## Calculated Poisson's ratio, longitudinal speed of sound and Debye temperature of crystals that contain titanium

The following table gives calculated values for 15 crystals that contain titanium. The Poisson's ratio, longitudinal speed of sound and Debye temperature were computed with HSE06, and all runs were performed with the unnamed plane-wave code.

```
crystal,structure,Poisson's ratio,longitudinal speed of sound (km/s),elastic Debye temperature (K)
TiMo3N4,P-3m1,0.244,8.985,810.4
Ti3AlC,Pm-3m,0.219,8.797,716.9
Ti3N,P6_322,0.298,7.803,583.3
Ti6AlSnC2,Fm-3m,0.279,7.436,559.3
Hf3TiO8,Immm,0.291,6.769,533.5
Ti7TaC4,R3m,0.299,6.669,501.4
TiGe3N4O2,P1,0.253,6.381,496.4
Ti2Co3Ir3,R-3m,0.255,6.021,488.1
Ti3Co4Pt,R-3m,0.338,5.882,419.4
Ti2Zn,P6_3/mmc,0.325,5.766,388.0
TiNbMo2,F-43m,0.390,5.706,324.0
Ti2In,P6_3/mmc,0.268,5.675,402.0
Ti6Co2NiW3,Cmmm,0.372,5.221,324.6
Ti3TaCu2,P4/mmm,0.360,5.010,314.1
TiTaW2,Heusler,0.380,4.515,263.7
```

Of the crystals in the table, TiNbMo2 has the highest Poisson's ratio, at 0.390, and Ti3AlC the lowest, at 0.219. In general, the higher the Debye temperature, the lower the Poisson's ratio, with some exceptions.

One departure from the trend concerns Ti3N and TiGe3N4O2. With a Debye temperature of 583.3 K, Ti3N lies above TiGe3N4O2 at 496.4 K, but its Poisson's ratio, 0.298, is higher than that of TiGe3N4O2, 0.253. A further exception is found for Ti7TaC4 and Ti2In. The Debye temperature of Ti7TaC4 is higher (501.4 K against 402.0 K), yet its Poisson's ratio is higher than that of Ti2In (0.299 against 0.268). A distinction can be drawn between the 3 crystals that contain tantalum, with a mean Poisson's ratio of 0.346, and the rest, with 0.294.